Below are 6 crystals that contain cadmium. For each, the formation energy, volume per atom, minimum direct gap and effective electron mass were calculated with LDA, using Quantum ESPRESSO 7.5.

| crystal | structure | formation energy (eV/atom) | volume per atom (Å³) | minimum direct gap (eV) | electron mass (mₑ) |
|---|---|---|---|---|---|
| VCd2AsO7 | C2/m | −1.819 | 13.449 | 2.85 | 1.861 |
| Na2CdSe2O6 | R-3m | −1.416 | 13.940 | 3.96 | 0.649 |
| Cd2HgF6 | Immm | −2.078 | 12.838 | 1.74 | 0.344 |
| Cd2HgCl6 | Immm | −0.961 | 23.653 | 1.56 | 0.314 |
| Zn2CdS3 | P3m1 | −0.795 | 20.251 | 1.37 | 0.146 |
| CdSe | wurtzite | −0.528 | 27.226 | 0.42 | 0.043 |

Crystals with a larger volume per atom tend to have a higher formation energy as well. The rule is not strict. Cd2HgCl6 is an exception. Its volume per atom is larger than that of Zn2CdS3 (23.653 Å³ against 20.251 Å³). Yet its formation energy, −0.961 eV/atom, is lower than that of Zn2CdS3, −0.795 eV/atom. Of all entries, CdSe has the largest volume per atom (27.226 Å³). At the other end stands Cd2HgF6, with 12.838 Å³.